**Net spin moment per atom and density of states near the Fermi level of crystals that contain tellurium**

For 9 crystals that contain tellurium, the net spin moment per atom and density of states near the Fermi level given here were calculated with LDA, using Quantum ESPRESSO 7.5. All structures used here were previously relaxed with rev-vdW-DF2.

| crystal | net moment per atom (μB) | DOS within 0.2 eV of the Fermi level (states/eV per atom) |
|---|---|---|
| MgTiGe2Te5 (P3m1) | 0.00 | 0.435 |
| FeTe2 (CdI2 type) | 0.37 | 1.167 |
| VReTe2Se2 (P-6m2) | 0.12 | 0.729 |
| V2SbTe2 (P6_3/mmc) | 0.46 | 0.908 |
| VMoTe4 (P-6m2) | 0.12 | 0.427 |
| VTeSe (P-6m2) | 0.16 | 0.968 |
| TaFeTe4 (P2/m) | 0.11 | 0.583 |
| FeTe2 (P6_3/mmc) | 0.56 | 0.760 |
| ReWTeSe3 (P3m1) | 0.00 | 0.576 |

The density of states near the Fermi level ranges from 0.427 states/eV per atom for VMoTe4 to 1.167 states/eV per atom for FeTe2 (CdI2 type). The net spin moment per atom and the density of states near the Fermi level tend to increase together: where the net spin moment per atom is larger, the density of states near the Fermi level is mostly higher too. One departure from this pattern concerns VMoTe4 and ReWTeSe3. The net spin moment per atom of VMoTe4 is larger (0.12 μB against 0.00 μB), while its density of states near the Fermi level is lower (0.427 states/eV per atom against 0.576 states/eV per atom).

Calculations of this kind do not establish whether all of these crystals can be made, and some of them exist only on paper.